Below are 12 oxygen interstitials. The columns give their maximum shift of a host atom and maximum gap near the Fermi level. These values come from PBEsol calculations in the unnamed plane-wave code.

```
crystal    crystal structure                            defect  max. shift of a host atom (Å)  max. gap near the Fermi level (eV)
NbAlO4                  Pnc2  O interstitial, cell of 49 atoms                          0.405                               3.093
HfSiO4                Pmn2_1  O interstitial, cell of 49 atoms                          0.794                               2.794
Ga2O3                   C2/m  O interstitial, cell of 31 atoms                          0.987                               2.009
SrTi2PbO6               Pmm2  O interstitial, cell of 41 atoms                          0.767                               1.905
SiC                   P6_3mc  O interstitial, cell of 49 atoms                          0.470                               1.436
MoO3                    Pnna  O interstitial, cell of 33 atoms                          0.658                               1.334
MgNiO3                   R-3  O interstitial, cell of 41 atoms                          0.748                               1.039
CsLuAsBr               P-6m2  O interstitial, cell of 33 atoms                          1.767                               1.023
Ga6AsP5                 P3m1  O interstitial, cell of 37 atoms                          0.569                               0.781
Si4Ge                     C2  O interstitial, cell of 31 atoms                          0.421                               0.559
ZnSnAsP                   Cc  O interstitial, cell of 33 atoms                          0.542                               0.405
MgMn4O6                  P-1  O interstitial, cell of 34 atoms                          1.260                               0.228
```

Knowing the maximum gap near the Fermi level does not help to predict the maximum shift of a host atom for these crystals. The O interstitial in MgNiO3 and the O interstitial in CsLuAsBr have nearly the same maximum gap near the Fermi level, 1.039 eV and 1.023 eV. Their maximum shift of a host atom differs clearly, 0.748 Å against 1.767 Å.